# Results for formation energy, density and volume per atom of crystals of three elements

Calculated values of the formation energy, density and volume per atom are given below for 16 crystals of three elements. They were obtained with PET-OMat-S, using UPET 0.3.1. No calculation enters the mean atomic mass, which is fixed by the formula of each crystal.

| crystal | structure | formation energy (eV/atom) | density (g/cm³) | volume per atom (Å³) | mean atomic mass (u) |
|---|---|---|---|---|---|
| CrWN2 | R-3m | −0.199 | 11.5 | 9.50 | 66.0 |
| FeNi6Pt | P4/mmm | −0.074 | 10.8 | 11.56 | 75.4 |
| NiPtGe2 | P2_1/m | −0.383 | 10.8 | 15.34 | 99.8 |
| WMo7N8 | P3m1 | −0.468 | 9.9 | 10.12 | 60.5 |
| Cu3Pd3Sn2 | R-3m | −0.228 | 9.9 | 15.70 | 93.4 |
| Zr2Mo3N5 | R-3m | −0.812 | 8.2 | 10.88 | 54.0 |
| MgAuSn | half-Heusler | −0.443 | 8.1 | 23.10 | 113.3 |
| ZnPtSn8 | C222 | −0.116 | 7.8 | 25.61 | 121.0 |
| Ti2AlBi | Pmma | −0.066 | 7.2 | 19.16 | 82.9 |
| CoIrSi4 | R-3m | −0.452 | 7.1 | 14.26 | 60.6 |
| CrNiTe2 | R3m | 0.060 | 5.8 | 25.98 | 91.5 |
| ZnCdSe2 | P-4m2 | −0.654 | 5.2 | 26.62 | 83.9 |
| Ga5SbAs4 | Imm2 | −0.280 | 5.1 | 24.99 | 77.0 |
| MgSnSe3 | R-3 | −0.633 | 5.0 | 25.36 | 76.0 |
| ZrAlB4 | Pmmm | −0.444 | 4.7 | 9.47 | 26.9 |
| MnAl2Si | P6_3/mmc | −0.280 | 4.1 | 13.81 | 34.2 |

The volume per atom tends to be larger where the mean atomic mass is higher. The tendency does not hold for NiPtGe2 and MgSnSe3. Here NiPtGe2 has the higher mean atomic mass (99.8 u, against 76.0 u for MgSnSe3), but its volume per atom, 15.34 Å³, is smaller than the 25.36 Å³ found for MgSnSe3.